We consider 7 crystals that contain nitrogen. For each of them, minimum direct gap, effective hole mass and effective electron mass were calculated with LDA, using Quantum ESPRESSO 7.5. All crystal structures had been optimized with PBE+D3(BJ) before the calculations.

\begin{tabular}{lrrrr}
\hline
crystal & structure & minimum direct gap (eV) & hole mass (mₑ) & electron mass (mₑ) \\
\hline
Al2PN & P-6m2 & 0.6 & 1.165 & 0.13 \\
HfTi3N4Cl4 & Cmm2 & 0.7 & 0.345 & 0.40 \\
B4PN3 & P-6m2 & 0.3 & 0.071 & 0.07 \\
HfIN & R-3m & 2.1 & 0.528 & 1.03 \\
ZrNCl & R-3m & 2.1 & 0.895 & 0.87 \\
ZrTi3N4Cl4 & Cmm2 & 0.7 & 0.366 & 0.39 \\
Zr2BrN2Cl & R3m & 2.0 & 0.968 & 0.87 \\
\hline
\end{tabular}

The minimum direct gap and the effective electron mass go roughly hand in hand here. A larger minimum direct gap generally comes with a larger effective electron mass. Of the crystals in the table, 3 contain zirconium. Their average minimum direct gap is 1.6 eV. For the remaining crystals the average is 0.9 eV.